**Crystals that contain iodine: bulk modulus and effective electron mass**

Here are 11 crystals that contain iodine, each with its bulk modulus and effective electron mass as calculated by GFN1-xTB. The calculations were run in tblite.

| crystal | structure | bulk modulus (GPa) | electron mass (mₑ) |
|---|---|---|---|
| LiAg3I4 | C2/m | 51 | 0.3 |
| Cu2IBr | Pmc2_1 | 51 | 0.2 |
| Cu2HgI4 | I-42m | 19 | 0.2 |
| NaAg3I4 | P-43m | 34 | 0.3 |
| CuAg3I4 | R-3m | 62 | 0.3 |
| Cu3I2Br | Cc | 52 | 0.2 |
| NaAg4I5 | C2/m | 47 | 0.3 |
| Ag2ICl | R-3m | 55 | 0.5 |
| NaLiAg6I8 | F-43m | 35 | 0.3 |
| Cu3I2Br | Cm | 52 | 0.2 |
| CuI | zinc blende | 53 | 0.2 |

The bulk modulus ranges from 19 GPa for Cu2HgI4 up to 62 GPa for CuAg3I4. The bulk modulus does not appear to follow the effective electron mass in any clear way for this set of crystals. The 3 crystals that contain sodium have a mean bulk modulus of 39 GPa, while the rest average 49 GPa.